## Crystals of space group R-3m: mean nearest-neighbour distance, density, elastic constant C33 and elastic constant C12

For 10 crystals of space group R-3m, the mean nearest-neighbour distance, density, elastic constant C33 and elastic constant C12 were calculated with PET-MAD-S 1.6 using UPET and are given below.

| crystal | mean nearest-neighbour distance (Å) | density (g/cm³) | C33 (GPa) | C12 (GPa) |
|---|---|---|---|---|
| Cs2ClF | 3.1595 | 3.924 | 28.6 | 12 |
| Na3LiI4 | 3.1393 | 3.845 | 33.5 | 12 |
| Sn2SeS | 2.9456 | 5.555 | 73.6 | 30 |
| NaInBr4 | 2.8008 | 4.385 | 32.2 | 41 |
| Zr2HfMoF12 | 2.0288 | 3.957 | 92.6 | 45 |
| Tl2CS | 2.6129 | 9.750 | 145.8 | 60 |
| GeSn5N8 | 2.0816 | 7.299 | 379.1 | 114 |
| Ti6NbN7 | 2.1229 | 5.843 | 400.1 | 139 |
| HfNb4C2N3 | 2.2071 | 9.110 | 379.1 | 154 |
| Ta2Nb3N5 | 2.1856 | 10.953 | 304.8 | 165 |

Among the crystals listed, Ti6NbN7 has the highest elastic constant C33, at 400.1 GPa, and Cs2ClF the lowest, at 28.6 GPa. Crystals with a higher elastic constant C12 tend to have a higher elastic constant C33 as well. The tendency is not followed by Ta2Nb3N5 and Ti6NbN7. Although the elastic constant C12 of Ta2Nb3N5 is higher (165 GPa against 139 GPa), its elastic constant C33 is lower than that of Ti6NbN7 (304.8 GPa against 400.1 GPa). For the 4 crystals that contain nitrogen, the mean elastic constant C33 amounts to 365.8 GPa. For all others it is 67.7 GPa.